The table below lists the minimum optical phonon frequency, volume per atom and density of 7 crystals that contain tellurium, as calculated with vdW-DF-cx in SIESTA.

```
crystal	structure	min. optical phonon at Γ (cm⁻¹)	volume per atom (Å³)	density (g/cm³)
Ga2Te2Se	R-3m	-67	25.6	6.15
V3Cu2TeS6	P-62m	-44	16.4	5.05
GaSnTe2	P4/mmm	21	29.4	6.27
ZnHgTeSe	R3m	22	29.3	6.69
HfSiTe	P4/nmm	70	21.7	8.51
HfTe2	CdI2 type	99	29.8	8.05
SnTe2	CdI2 type	108	31.5	6.57
```

- In general, a higher minimum optical phonon frequency goes together with a higher density in this set, although the relation is not strict.
- SnTe2 and HfSiTe illustrate that the relation is not strict: SnTe2 has the higher minimum optical phonon frequency of the two (108 cm⁻¹ against 70 cm⁻¹), yet the lower density (6.57 g/cm³ against 8.51 g/cm³).
- Of all entries, the minimum optical phonon frequency is highest for SnTe2 and lowest for Ga2Te2Se, the values being 108 cm⁻¹ and -67 cm⁻¹ respectively.

An imaginary phonon frequency is shown in the table as a negative value. Such a frequency indicates that the structure does not represent a stable form.